### Longitudinal speed of sound, transverse speed of sound and volume per atom in a set of crystals of four elements

The table below lists the longitudinal speed of sound, transverse speed of sound and volume per atom of 12 crystals of four elements, and every value in it was calculated with PBE+D3 in CP2K 2026.2.

```
crystal      structure  longitudinal speed of sound (km/s)  transverse speed of sound (km/s)  volume per atom (Å³)
Cs3RbBr2Cl2     I4/mmm                                2.38                              1.31                 47.08
CsRb3Br2Cl2     I4/mmm                                2.58                              1.44                 43.16
Cs2AgSbBr6       Fm-3m                                3.06                              1.61                 36.27
Hg3TeSeS          P3m1                                2.79                              1.15                 30.17
SrLi4Se2I2      P4/mmm                                3.38                              1.80                 27.50
Li4PbSe2I2      P4/mmm                                3.05                              1.61                 27.38
Cd3Bi2S2Cl8       C2/m                                3.10                              1.57                 26.82
CaLi4Se2I2      P4/mmm                                3.52                              1.87                 26.04
Al4Sb2AsP           Pm                                5.47                              3.14                 25.58
In2Ag4SnSb        Pmm2                                3.04                              1.11                 21.97
LiGaSeS             Cm                                4.25                              2.21                 21.37
AlGaIn2S6           R3                                5.17                              2.46                 20.05
```

If we sort the table by transverse speed of sound, Al4Sb2AsP comes out on top with 3.14 km/s, and In2Ag4SnSb sits at the bottom with 1.11 km/s. There is a clear trend between the transverse speed of sound and the longitudinal speed of sound. On the whole, the crystals with a higher transverse speed of sound also show a higher longitudinal speed of sound. The comparison of Cs3RbBr2Cl2 with In2Ag4SnSb goes against the trend. Although Cs3RbBr2Cl2 has the higher transverse speed of sound of the two, 1.31 km/s rather than 1.11 km/s, its longitudinal speed of sound is lower: 2.38 km/s against 3.04 km/s. It is worth remembering that such calculations say nothing about whether each of these crystals can be produced, and a few of them exist only on paper.